For 10 crystals of space group Pmm2, the following table gives the density and lattice parameter a. These values come from calculations with r2SCAN+SOC, carried out in the unnamed plane-wave code.

```
crystal    density (g/cm³)  a (Å)
AlGa3Bi3P            6.431  4.312
AlGa3Sb3P            4.936  4.220
Si5Pb3               5.929  4.056
AlGa3As3P            4.610  3.975
Al2In2P3N            4.063  3.888
HfTa2NbN4           12.961  2.970
TiNb3N4              7.657  2.961
Nb3MoN4              8.522  2.952
Nb3VN4               7.883  2.930
TaWCN               15.304  2.854
```

A general trend links the two properties, in that a larger lattice parameter a usually comes with a lower density. AlGa3Bi3P and Al2In2P3N run against this tendency. AlGa3Bi3P has the larger lattice parameter a (4.312 Å against 3.888 Å), while its density of 6.431 g/cm³ is higher than the 4.063 g/cm³ of Al2In2P3N.